The table below lists the formation energy and lattice parameter a of 11 crystals of the Cu3Au type, all calculated with r2SCAN+SOC in the unnamed code.

| crystal | formation energy (eV/atom) | a (Å) |
|---|---|---|
| AlCu3 | -0.1897 | 3.6423 |
| Cu3As | 0.0415 | 3.7063 |
| Th3Na | 0.4054 | 5.0436 |
| ThPb3 | -0.3667 | 4.8888 |
| Cu3Au | -0.0539 | 3.7290 |
| Ag3Pt | 0.0035 | 4.0497 |
| Ag3Pd | -0.0731 | 4.0479 |
| ThSn3 | -0.4151 | 4.7452 |
| CuAg3 | 0.0867 | 3.9881 |
| ThRh3 | -0.7453 | 4.1019 |
| Zn3Al | 0.0442 | 3.9018 |

There is no clear trend linking the formation energy to the lattice parameter a in this set. The 4 crystals that contain thorium have a mean lattice parameter a of 4.6949 Å, compared with 3.8664 Å for the rest.